**Table of density and volume per atom for crystals of space group Immm**

Calculated density and volume per atom of 16 crystals of space group Immm. Method PBE, program VASP.

| crystal | density (g/cm³) | volume per atom (Å³) |
|---|---|---|
| K | 0.9 | 73.7 |
| Mg | 1.7 | 23.1 |
| CaAlO | 2.1 | 22.1 |
| CaGeF4 | 2.3 | 22.9 |
| K3HF4 | 2.5 | 16.3 |
| VAl3F | 3.3 | 15.3 |
| Mg3Sn2N2 | 4.5 | 18.0 |
| CsAs3 | 4.9 | 30.5 |
| Zn5O2 | 5.1 | 16.7 |
| GaAuC2N2 | 6.1 | 14.5 |
| Be2Tl | 7.4 | 16.6 |
| In2PtSe2 | 7.4 | 26.1 |
| RbAl2W3 | 7.9 | 24.2 |
| Au2S2O | 10.0 | 15.7 |
| Tl | 10.8 | 31.4 |
| AgAu2 | 15.5 | 17.9 |

K tops the table in volume per atom with 73.7 Å³, and GaAuC2N2 comes last with 14.5 Å³. Between density and volume per atom there is no clear trend in these data. Density equals mean atomic mass divided by volume per atom. With mass in u and volume in Å³, multiplying by 1.6605 gives g/cm³.